**Calculated ionisation energy, minimum direct gap and electron affinity for films with (11-20) faces**

We consider 12 films with (11-20) faces. Their ionisation energy, minimum direct gap and electron affinity were calculated with GPAW 26.7.0 at the WC level and are listed below. The calculations use structures that had previously been relaxed with PBEsol.

| crystal | crystal structure | film | ionisation energy (eV) | minimum direct gap (eV) | electron affinity (eV) |
|---|---|---|---|---|---|
| SiC2(11-20) | P-3m1 | 4.4 Å | 4.6 | 0.17 | 4.45 |
| Al2GaP3(11-20) | P3m1 | 5.8 Å | 5.6 | 0.52 | 5.20 |
| Ge3TeSeS(11-20) | P3m1 | 4.0 Å | 4.8 | 1.06 | 3.79 |
| AlSb(11-20) | wurtzite | 13.1 Å | 4.8 | 1.21 | 3.73 |
| NaBiS2(11-20) | R-3m | 8.0 Å | 4.8 | 1.95 | 2.98 |
| Cd2AsCl(11-20) | P3m1 | 4.4 Å | 5.6 | 2.05 | 3.82 |
| MgZnTe2(11-20) | P3m1 | 8.8 Å | 5.6 | 2.28 | 3.36 |
| ScAlN2(11-20) | P3m1 | 6.7 Å | 4.4 | 2.30 | 2.12 |
| MgZnSe2(11-20) | R3m | 6.1 Å | 5.9 | 2.32 | 3.54 |
| LiGaO2(11-20) | R-3m | 8.7 Å | 6.0 | 2.66 | 3.37 |
| Ca2SF2(11-20) | – | 10 Å, Ca at the surface | 4.6 | 3.19 | 1.45 |
| KBrO3(11-20) | R3m | 5.9 Å | 6.6 | 4.53 | 2.13 |

The minimum direct gap and the electron affinity tend to move in opposite directions: where the minimum direct gap is larger, the electron affinity is usually smaller. An exception is MgZnSe2(11-20). Its minimum direct gap of 2.32 eV exceeds the 1.95 eV of NaBiS2(11-20), but its electron affinity, 3.54 eV, is larger than that of NaBiS2(11-20), 2.98 eV. The minimum direct gap ranges from 0.17 eV for SiC2(11-20) to 4.53 eV for KBrO3(11-20).